# Calculated volume per atom, Young's modulus and elastic constant C33 of crystals of space group P3m1

For 9 crystals of space group P3m1, the volume per atom, Young's modulus and elastic constant C33 given below were calculated with MACE-MPA-0 in MACE.

```
crystal,volume per atom (Å³),Young's modulus (GPa),C33 (GPa)
Ga3AsP2,21.8,105.2,146.19
ZnHg3Se2S2,27.1,35.1,85.67
MgZn3TeS3,23.1,57.0,101.88
CoNi2Ru,11.8,264.4,356.28
Ni6Ru2Si3Ge,11.8,84.1,301.36
NiPdPt,14.2,189.2,315.71
CoNiWSi6,13.9,114.7,251.99
Al2BN3,9.1,250.2,529.17
InAuSe2,30.0,12.4,27.60
```

Ordered by volume per atom, the crystals fall roughly into the reverse order of elastic constant C33. Compared with Ni6Ru2Si3Ge, NiPdPt has a larger volume per atom (14.2 Å³ against 11.8 Å³) but a higher elastic constant C33 (315.71 GPa against 301.36 GPa), contrary to the trend. At the top of the elastic constant C33 scale stands Al2BN3 with 529.17 GPa, at the bottom InAuSe2 with 27.60 GPa. Calculations of this kind do not show whether all of these crystals can be made, and some of them exist only on paper.